The data set contains 9 point defects in crystals that contain tantalum. For each, the maximum gap near the Fermi level and maximum atomic spin moment were calculated with WC, using SIESTA. Structural relaxation was carried out separately, with PBEsol, before the properties were computed.

| crystal | crystal structure | defect | max. gap near the Fermi level (eV) | max. spin moment of an atom (μB) |
|---|---|---|---|---|
| TaFePb2O6 | Fm-3m | Zr-doped, cell of 40 atoms | 0.3 | 3.883 |
| CaZrTa2O8 | C2 | Mo-doped, cell of 24 atoms | 2.1 | 0.726 |
| TaBO4 | I4_1/amd | Mo-doped, cell of 36 atoms | 1.6 | 0.722 |
| Li2TaNbO6 | R3 | Mo-doped, cell of 40 atoms | 2.4 | 0.578 |
| MgTa2O6 | Pmn2_1 | P-doped, cell of 36 atoms | 1.4 | 0.529 |
| LaTaO4 | P2_1/c | Ta vacancy, cell of 23 atoms | 2.4 | 0.368 |
| Li5TaO5 | C2/m | Li vacancy (site 1 of 3), cell of 32 atoms | 3.8 | 0.129 |
| Ba2LaTaO6 | R-3 | Hf-doped, cell of 40 atoms | 3.6 | 0.120 |
| LiTaO3 | R3c | Li vacancy, cell of 39 atoms | 3.4 | 0.118 |

Zr-doped TaFePb2O6 shows the largest maximum atomic spin moment in the set, 3.883 μB, while the Li vacancy in LiTaO3 shows the smallest, 0.118 μB. As a tendency, the maximum gap near the Fermi level is smaller for crystals whose maximum atomic spin moment is larger. The tendency does not hold for Mo-doped CaZrTa2O8 and P-doped MgTa2O6. Although the maximum atomic spin moment of Mo-doped CaZrTa2O8 is larger (0.726 μB compared with 0.529 μB), its maximum gap near the Fermi level, 2.1 eV, is larger than that of P-doped MgTa2O6, 1.4 eV.